### Density and mean nearest-neighbour distance of crystals of space group I4/mmm

We calculated the density and mean nearest-neighbour distance for 12 crystals of space group I4/mmm, using r2SCAN in VASP, and collected the results in the table that follows. The mean atomic mass isn't a result of the calculations. It follows directly from the formula.

```
crystal    density (g/cm³)  mean nearest-neighbour distance (Å)  mean atomic mass (u)
AuPd3               13.734                                2.801                   129
InAu3Bi2            12.518                                2.855                   187
TiTa2V2C5            9.311                                2.100                    57
Zr2MoN3              7.721                                2.197                    53
La2BiO2              7.301                                2.639                   104
BaCu2O2              7.241                                2.334                    59
La2PdO4              7.168                                2.234                    64
InTe                 6.671                                2.896                   121
Ba2NbO4              6.361                                2.231                    62
Ti2AlCu              5.144                                2.767                    47
Al2Cu                4.587                                2.611                    39
KLi2BN2              2.184                                1.854                    15
```

Looking across the table, a higher density tends to come with a higher mean atomic mass. An exception is TiTa2V2C5: its density is higher than that of InTe (9.311 g/cm³ against 6.671 g/cm³), yet its mean atomic mass is lower (57 u against 121 u). The volume per atom explains it: 30.17 Å³ for InTe against 10.20 Å³ for TiTa2V2C5. That outweighs the heavier atoms of InTe, so InTe ends up less dense. AuPd3 comes out with the highest density in the table, 13.734 g/cm³, while KLi2BN2 has the lowest, 2.184 g/cm³.